## Crystals of four elements: volume per atom and maximum atomic spin moment

For 7 crystals of four elements I calculated the volume per atom and maximum atomic spin moment with PBE+U, using VASP 6.6.1. The results are in the table below. Mean atomic masses are not from the calculations but from the formulas.

```
crystal,volume per atom (Å³),max. spin moment of an atom (μB),mean atomic mass (u)
LuV4Co3O12 (C2/m),10.3,2.69,37
NaFeHgF6 (P321),14.7,4.42,44
Ba3MnGaO6 (R-3c),15.5,4.21,58
SrNb2Mn2O9 (Cmc2_1),13.4,3.95,38
Rb4CaNi3F12 (R-3m),16.3,1.83,39
V2InMo4O17 (P-3m1),15.7,0.74,36
Mn2InCuO6 (C2/c),12.2,3.82,38
```

Where the mean atomic mass is higher, the maximum atomic spin moment is usually larger too. One case against the trend: for Rb4CaNi3F12 the mean atomic mass is 39 u and the maximum atomic spin moment is 1.83 μB, for SrNb2Mn2O9 the mean atomic mass is 38 u and the maximum atomic spin moment is 3.95 μB. The higher mean atomic mass here comes with the smaller maximum atomic spin moment. Mean maximum atomic spin moment: 3.99 μB for the 3 crystals that contain manganese, 2.42 μB for all others. The largest maximum atomic spin moment in the table belongs to NaFeHgF6 (4.42 μB), the smallest to V2InMo4O17 (0.74 μB).